The ionisation energy and electron affinity of films that contain tin, as calculated

Below are the ionisation energy and electron affinity of 7 films that contain tin, all calculated with r2SCAN in VASP 6.6.1. The crystal structures were relaxed with PBE before these calculations.

\begin{tabular}{lrrrr}
\hline
crystal & crystal structure & film & ionisation energy (eV) & electron affinity (eV) \\
\hline
PtSnSe4(110) & Imma & 8.2 Å & 5.7 & 5.257 \\
SnO2(001) & rutile & 8.1 Å & 6.8 & 5.904 \\
Sn3N4(0001) & P6\_3/m & 6.9 Å & 6.1 & 5.560 \\
Si3Sn(11-20) & R3m & 12.2 Å, H-capped & 4.7 & 3.565 \\
SnPbSeS(11-20) & R3m & 6.4 Å & 4.5 & 3.908 \\
SnPb2SeS2(010) & Cm & 8.5 Å & 4.6 & 3.315 \\
SnS(010) & Pnma & 8.0 Å & 5.2 & 3.987 \\
\hline
\end{tabular}

Where the electron affinity is larger, the ionisation energy tends to be higher too. SnPbSeS(11-20) doesn't follow this. Its electron affinity is larger than that of Si3Sn(11-20) (3.908 eV against 3.565 eV), yet its ionisation energy, 4.5 eV, is lower than the 4.7 eV of Si3Sn(11-20). A mean ionisation energy of 4.8 eV holds for the 3 crystals that contain sulfur, compared with 5.8 eV for the others. In terms of ionisation energy, the range runs from 4.5 eV for SnPbSeS(11-20) up to 6.8 eV for SnO2(001).